The following table covers 10 crystals that contain tin. It shows their calculated formation energy, mean nearest-neighbour distance, minimum direct gap and effective electron mass, obtained with r2SCAN+D3(BJ)-ATM in the unnamed code.

```
crystal             formation energy (eV/atom)  mean nearest-neighbour distance (Å)  minimum direct gap (eV)  electron mass (mₑ)
Ba3Ti2SnO9 (Cmmm)                        -3.14                                2.150                      2.8                2.15
Zr2AuIrSn2 (R3m)                         -0.86                                2.713                      1.6                0.63
Hf2SiSnO8 (I-4m2)                        -3.00                                1.831                      4.2                0.58
SnSiO4 (F-43m)                           -2.14                                1.656                      3.8                0.51
Mg3CdSiSnO8 (R3m)                        -2.46                                1.882                      2.7                0.33
Zn3CdSiSnO8 (R3m)                        -1.82                                1.886                      1.8                0.26
SiGeSn2O8 (I-4m2)                        -2.03                                1.749                      2.6                0.25
ZnAg2SnS4 (Pmn2_1)                       -0.54                                2.385                      0.8                0.16
CaCdSn2P4 (I-4)                          -0.35                                2.553                      1.2                0.14
MgCdSn2P4 (I-4)                          -0.29                                2.522                      1.4                0.13
```

For the effective electron mass, the two ends of the range are Ba3Ti2SnO9 and MgCdSn2P4. Ba3Ti2SnO9 sits at the top with 2.15 mₑ, and MgCdSn2P4 sits at the bottom with 0.13 mₑ. On the whole, a larger effective electron mass goes with a lower formation energy in this table. A few crystals may not follow this. The tendency does not hold everywhere. Take Zr2AuIrSn2 and Mg3CdSiSnO8. The effective electron mass of Zr2AuIrSn2 is 0.63 mₑ and that of Mg3CdSiSnO8 is 0.33 mₑ, so Zr2AuIrSn2 has the larger effective electron mass. Even so, the formation energy of Zr2AuIrSn2 is higher than that of Mg3CdSiSnO8, -0.86 eV/atom compared with -2.46 eV/atom.